### Table of band gaps for crystals with the zinc-blende structure that contain tellurium

Calculated values (PBEsol, FLEUR) of the band gaps for 7 crystals with the zinc-blende structure that contain tellurium follow. Before these calculations, each structure was relaxed with r2SCAN. The mean atomic mass column follows directly from each formula.

```
crystal	mean atomic mass (u)	band gap (eV)
MgTe	75.95	2.29
BeTe	68.31	1.91
ZnTe	96.49	1.13
CdTe	120.00	0.55
CuTe	95.57	0.00
BiTe	168.29	0.00
HgTe	164.09	0.00
```

Mean atomic mass and band gap tend to move in opposite directions in this table. CdTe and CuTe do not fit. The mean atomic mass is higher for CdTe (120.00 u against 95.57 u), while the band gap of CdTe is larger (0.55 eV against 0.00 eV).